For this exercise we computed the net spin moments per atom of 7 crystals that contain vanadium with BLYP, using Quantum ESPRESSO, and collected the results in the following table. All calculations start from structures that were relaxed with PBE in a previous step. Keep in mind that the mean atomic mass needs no calculation at all: the formula alone determines it.

\begin{tabular}{lrrr}
\hline
crystal & structure & mean atomic mass (u) & net moment per atom (μB) \\
\hline
Na2VF6 & C2/m & 23.43 & 0.11 \\
VO2 & P4\_2/mnm & 27.65 & 0.33 \\
Na2VF6 & P-3m1 & 23.43 & 0.11 \\
Na2VF6 & P-31m & 23.43 & 0.11 \\
VWO5 & Pmn2\_1 & 44.97 & 0.13 \\
VWO4 & Pmn2\_1 & 49.80 & 0.29 \\
Zr2HfVN4 & P4mm & 58.49 & 0.21 \\
\hline
\end{tabular}

As a rule, though not without exceptions, the crystals whose mean atomic mass is higher are also those whose net spin moment per atom is larger. Not every pair follows the trend. Compare Zr2HfVN4 and VO2: the mean atomic mass is 58.49 u for Zr2HfVN4 and 27.65 u for VO2, while the net spin moment per atom is 0.21 μB and 0.33 μB, so here the net spin moment per atom is smaller for the crystal whose mean atomic mass is higher. Grouping the crystals gives the following means for the net spin moment per atom: 0.11 μB for the 3 that contain sodium, and 0.24 μB for the remainder.